## Crystals that contain arsenic: effective electron mass, band gap and effective hole mass

This table reports calculated effective electron mass, band gap and effective hole mass for 10 crystals that contain arsenic. The calculations were made with r2SCAN+D4 in VASP.

```
crystal    structure  electron mass (mₑ)  band gap (eV)  hole mass (mₑ)
CdAs2         I4_122               0.219           0.61            0.21
GaAs        wurtzite               0.059           1.03            0.15
Al2Ga3As5        R3m               0.088           1.40            0.19
AlGa3As3P       Amm2               0.108           1.45            0.19
AlInAsP         Pmm2               0.302           1.48            0.23
Al4As3P         Amm2               0.306           1.63            0.29
Al2AsP           R3m               0.319           1.70            0.31
Ag6AsPO6          R3               0.760           1.71            0.83
MgSiAs2       Pna2_1               0.393           1.77            0.34
Ag3AsO3          R3c               0.996           2.10            1.08
```

Among these crystals, the band gap reaches its maximum of 2.10 eV for Ag3AsO3 and its minimum of 0.61 eV for CdAs2. As a tendency, the effective electron mass and the band gap rise together: the crystals whose effective electron mass is larger are mostly those whose band gap is larger. The tendency does not hold for CdAs2 and Al2Ga3As5. The effective electron mass is 0.219 mₑ for CdAs2 and 0.088 mₑ for Al2Ga3As5, so it is larger for CdAs2, whereas the band gap of CdAs2 (0.61 eV) is smaller than that of Al2Ga3As5 (1.40 eV).